**Table of Poisson's ratio, maximum zone-centre phonon frequency without LO shift and transverse speed of sound for crystals of space group Pm that contain oxygen**

The following table covers 17 crystals of space group Pm that contain oxygen and gives their Poisson's ratio, maximum zone-centre phonon frequency without LO shift and transverse speed of sound as calculated with SevenNet-0 in SevenNet.

```
crystal     Poisson's ratio  max. phonon at Γ, no LO shift (cm⁻¹)  transverse speed of sound (km/s)
Cd2SeSO8               0.33                                1082.3                               2.1
Si2GeSnO8              0.27                                 861.0                               4.9
ZrHfGe2O8              0.29                                 850.5                               2.7
BaTiSO2                0.31                                 750.0                               2.5
La2LuAlO6              0.33                                 703.0                               2.6
GdY3Al4O12             0.28                                 699.7                               4.1
HfTiNb2O8              0.35                                 655.9                               3.3
Sc3InO6                0.36                                 655.8                               3.2
GdY3Ga4O12             0.32                                 628.2                               3.3
Mg3Zn2CdO6             0.35                                 569.2                               3.0
Mg3Zn4CdO8             0.35                                 551.1                               2.9
MgCuO2                 0.42                                 540.5                               2.0
GdY3Ti4O12             0.34                                 527.8                               3.2
Zn2CdSnO4              0.37                                 514.3                               1.8
CaZn2CdO4              0.38                                 513.5                               2.1
Mg3Cu5O8               0.43                                 509.6                               2.0
Zn2CdCuO4              0.40                                 499.1                               2.1
```

The Poisson's ratio ranges from 0.27 for Si2GeSnO8 up to 0.43 for Mg3Cu5O8. Crystals with a higher Poisson's ratio mostly have a lower maximum zone-centre phonon frequency without LO shift. Compare Cd2SeSO8 and GdY3Al4O12. The Poisson's ratio of Cd2SeSO8 is higher, 0.33 against 0.28, yet its maximum zone-centre phonon frequency without LO shift of 1082.3 cm⁻¹ is higher than the 699.7 cm⁻¹ of GdY3Al4O12. Sc3InO6 also breaks the pattern. It has the higher Poisson's ratio (0.36 against 0.34 for GdY3Ti4O12), yet its maximum zone-centre phonon frequency without LO shift is higher (655.8 cm⁻¹ against 527.8 cm⁻¹). For the 3 crystals that contain copper, the Poisson's ratio averages 0.42. The rest average 0.33.